Crystals of two elements: density and longitudinal speed of sound

Below are 7 crystals of two elements with their density and longitudinal speed of sound. We computed them with PET-OMat-S, using UPET 0.3.1.

```
crystal              density (g/cm³)  longitudinal speed of sound (km/s)
Mg2Pt (P6_222)                  7.04                               4.127
Ti3Cu (Pm-3n)                   5.53                               5.964
HfSe (NiAs type)               11.06                               4.799
ThRu2 (cubic Laves)            12.76                               3.674
SiO2 (Pbcn)                     4.21                              11.628
ScRh (CsCl type)                7.27                               5.546
FeP (I4/mmm)                    5.91                               6.572
```

Where the density is higher, the longitudinal speed of sound is usually lower. The trend fails for HfSe and Mg2Pt. HfSe has the higher density of the two, 11.06 g/cm³ against 7.04 g/cm³. Still, its longitudinal speed of sound is higher, at 4.799 km/s against 4.127 km/s. Of all crystals here, SiO2 has the highest longitudinal speed of sound (11.628 km/s) and ThRu2 the lowest longitudinal speed of sound (3.674 km/s).